**Notes on crystals that contain carbon: density of states near the Fermi level, density and volume per atom**

Here are 13 crystals that contain carbon. For each one we give the density of states near the Fermi level, density and volume per atom, calculated with rev-vdW-DF2 in CP2K.

| crystal | DOS within 0.2 eV of the Fermi level (states/eV per atom) | density (g/cm³) | volume per atom (Å³) |
|---|---|---|---|
| SiC (Pmma) | 0.122 | 3.1 | 10.763 |
| ZrHf2C3 (P-3m1) | 0.141 | 10.6 | 12.626 |
| GeSnPbC (P3m1) | 0.307 | 7.1 | 24.094 |
| ZrNb2C3 (P-3m1) | 0.313 | 7.3 | 11.852 |
| SiPbC2 (Pmm2) | 0.327 | 6.8 | 15.908 |
| TaNb2C3 (Immm) | 0.333 | 9.9 | 11.233 |
| Ti2AlC (P6_3/mmc) | 0.347 | 4.0 | 13.902 |
| SnC (Pmma) | 0.388 | 5.8 | 18.604 |
| Ta3C2 (P-3m1) | 0.556 | 14.8 | 12.723 |
| V2AlC (P6_3/mmc) | 0.573 | 4.9 | 11.965 |
| TaC (P-62m) | 0.642 | 13.3 | 12.016 |
| TaSiSnC (P3m1) | 0.768 | 8.2 | 17.150 |
| Cr2AlC (P6_3/mmc) | 0.842 | 5.4 | 11.022 |

In this table, the volume per atom and the density show no clear relation. The density of a crystal follows from two numbers, the mean atomic mass and the volume per atom. Take their ratio, using u and Å³, and multiply by 1.6605. The result is in g/cm³. Here is a pair with almost the same volume per atom: V2AlC at 11.965 Å³, TaC at 12.016 Å³. The density tells them apart. It is 4.9 g/cm³ for V2AlC and 13.3 g/cm³ for TaC. The mean volume per atom is 19.949 Å³ for the 3 crystals that contain tin. It is 12.401 Å³ for all the others. The volume per atom spans a range from 10.763 Å³ for SiC to 24.094 Å³ for GeSnPbC.